The table below lists the formation energy and mean nearest-neighbour distance of 16 crystals that contain lithium, all calculated with AM05 in SIESTA.

<table>
<tr><th>crystal</th><th>structure</th><th>formation energy (eV/atom)</th><th>mean nearest-neighbour distance (Å)</th></tr>
<tr><td>LiLa3</td><td>Cu3Au type</td><td>0.156</td><td>3.569</td></tr>
<tr><td>Li3La</td><td>Cu3Au type</td><td>0.300</td><td>3.356</td></tr>
<tr><td>RbLi4La</td><td>P6/mmm</td><td>0.203</td><td>3.282</td></tr>
<tr><td>LiPt7</td><td>Fm-3m</td><td>-0.234</td><td>2.733</td></tr>
<tr><td>LiZn3Ag4</td><td>Im-3m</td><td>-0.141</td><td>2.685</td></tr>
<tr><td>Na3Li2Cl5</td><td>C2/m</td><td>-1.887</td><td>2.682</td></tr>
<tr><td>Li3ZnAg4</td><td>Im-3m</td><td>-0.182</td><td>2.681</td></tr>
<tr><td>LiBiCl6</td><td>R-3</td><td>-0.931</td><td>2.562</td></tr>
<tr><td>Li2NbBiS6</td><td>R-3</td><td>-0.559</td><td>2.469</td></tr>
<tr><td>LiS</td><td>P-62m</td><td>-0.926</td><td>2.388</td></tr>
<tr><td>K2LiOs2O6</td><td>R-3</td><td>-1.327</td><td>2.142</td></tr>
<tr><td>Na2LiOs2O6</td><td>R-3</td><td>-1.335</td><td>2.054</td></tr>
<tr><td>Li2F</td><td>CdI2 type</td><td>-1.877</td><td>2.053</td></tr>
<tr><td>Li3Cu2SbO6</td><td>C2/m</td><td>-1.318</td><td>2.038</td></tr>
<tr><td>LiTaO3</td><td>R3c</td><td>-2.745</td><td>1.945</td></tr>
<tr><td>Li2ScRhO4</td><td>P-3m1</td><td>-1.983</td><td>1.861</td></tr>
</table>

LiLa3 has the largest mean nearest-neighbour distance in the table, at 3.569 Å, and Li2ScRhO4 has the smallest mean nearest-neighbour distance, at 1.861 Å. If you compare two crystals from the table, the one with the higher formation energy usually also has the larger mean nearest-neighbour distance. The tendency does not hold for LiS and Na3Li2Cl5. The formation energy of LiS is higher, -0.926 eV/atom compared with -1.887 eV/atom, but its mean nearest-neighbour distance, 2.388 Å, is smaller than that of Na3Li2Cl5, 2.682 Å. Not all of these crystals need be possible to make. Calculations like these cannot settle that, and some of the structures exist only on paper.